For 10 films that contain tellurium, the mean nearest-neighbour distance and surface energy were computed with UPET 0.3.1 using PET-OMAD-S+D3(BJ). The values are collected in the table below.

```
crystal           crystal structure    film  mean nearest-neighbour distance (Å)  surface energy (J/m²)
MgCdTe2(110)                  I-42d  11.4 Å                               2.7372                  0.512
Bi4Te3(11-20)                  R-3m  11.2 Å                               3.0122                  0.775
ZnCd3HgTe5(010)                  Cm   6.8 Å                               2.6917                  0.483
ZnBeTe2(110)                  I-42d   6.2 Å                               2.4162                  0.699
ZnTe(11-20)                wurtzite   4.3 Å                               2.5608                  0.502
BaTe(110)                 rock salt   4.9 Å                               3.2811                  0.627
Zn3Hg2Te5(100)                I-4m2   6.6 Å                               2.6375                  0.503
IrSbTe(100)                  Pca2_1   9.6 Å                               2.5721                  1.690
Bi3SbTe4Se2(010)                 Cm   8.6 Å                               2.8024                  0.764
CdTe(110)               zinc blende  13.8 Å                               2.7534                  0.476
```

In this set, knowing the surface energy of a crystal says little about its mean nearest-neighbour distance.